**Distance to the site's neighbours and change in volume per atom for a set of point defects in crystals that contain molybdenum**

All values in the table are calculated. They cover the distance to the site's neighbours and change in volume per atom of 10 point defects in crystals that contain molybdenum and come from PBE+D3(BJ) runs in GPAW 26.7.0.

```
crystal     crystal structure                      defect  mean distance to neighbours (Å)  change in volume (%)
MoS2                 P6_3/mmc                     6.25% P                           2.4121                  -1.1
WMoTe2S2                 P3m1                     12.5% P                           2.4175                  -0.6
WMoSe2S2                 P3m1  Fe-doped, cell of 24 atoms                           2.3910                  -0.4
MoSeS                   P-3m1   P-doped, cell of 24 atoms                           2.4088                  -0.8
VMoS4                   P-3m1                     4.17% P                           2.3649                  -0.6
Mo2SeS3                  P3m1  Br-doped, cell of 24 atoms                           2.5996                   0.9
Ta2Mo2TeS7                 Cm                    14.3% As                           2.6677                  -0.1
WMoTeS3                  P3m1                    16.7% Cl                           2.5801                   0.9
WMoSe4                   C2/m  Bi-doped, cell of 24 atoms                           2.7576                   5.1
Ta2WMoS8                 Pmm2                    12.5% Cl                           2.4968                  -0.1
```

On the whole, the distance to the site's neighbours is larger where the change in volume per atom is larger. Compare VMoS4 with 4.17% P and MoS2 with 6.25% P: -0.6 % against -1.1 % for the change in volume per atom, but 2.3649 Å against 2.4121 Å for the distance to the site's neighbours, so the distance to the site's neighbours of VMoS4 with 4.17% P is smaller despite its larger change in volume per atom. WMoTeS3 with 16.7% Cl and Ta2Mo2TeS7 with 14.3% As go against the tendency too. Although the change in volume per atom of WMoTeS3 with 16.7% Cl (0.9 %) is larger than that of Ta2Mo2TeS7 with 14.3% As (-0.1 %), the distance to the site's neighbours of WMoTeS3 with 16.7% Cl (2.5801 Å) is smaller than that of Ta2Mo2TeS7 with 14.3% As (2.6677 Å).